Given: the band gap, electron affinity and ionisation energy of 8 films that contain phosphorus, as calculated with AM05 in SIESTA. Before these calculations, the crystal structures were relaxed with r2SCAN.

```
crystal           crystal structure    film  band gap (eV)  electron affinity (eV)  ionisation energy (eV)
Al2InPN2(11-20)                P3m1   3.5 Å            2.1                   3.478                     5.6
BP(110)                 zinc blende  16.0 Å            0.3                   5.072                     5.4
Al4GaAsP4(11-20)                R3m   7.8 Å            1.3                   4.079                     5.4
AlGa4P5(11-20)                  R3m   5.8 Å            0.5                   4.906                     5.4
OsP2(010)                      Pnnm  17.7 Å            0.6                   4.723                     5.3
Ga2InP3(10-10)               P6_3mc   3.4 Å            2.0                   3.169                     5.2
Ca2PI(11-20)                   R-3m  12.9 Å            1.5                   1.825                     3.4
BaZn2P2(100)                 I4/mmm   4.0 Å            1.2                   2.082                     3.3
```

The ionisation energy ranges from 3.3 eV for BaZn2P2(100) to 5.6 eV for Al2InPN2(11-20). As a tendency, the ionisation energy is higher where the electron affinity is larger.

The tendency does not hold for BP(110) against Al2InPN2(11-20). With an electron affinity of 5.072 eV against 3.478 eV, BP(110) still has an ionisation energy of 5.4 eV, which is lower than the 5.6 eV of Al2InPN2(11-20). The 3 crystals that contain aluminium have a mean ionisation energy of 5.5 eV, the others one of 4.5 eV.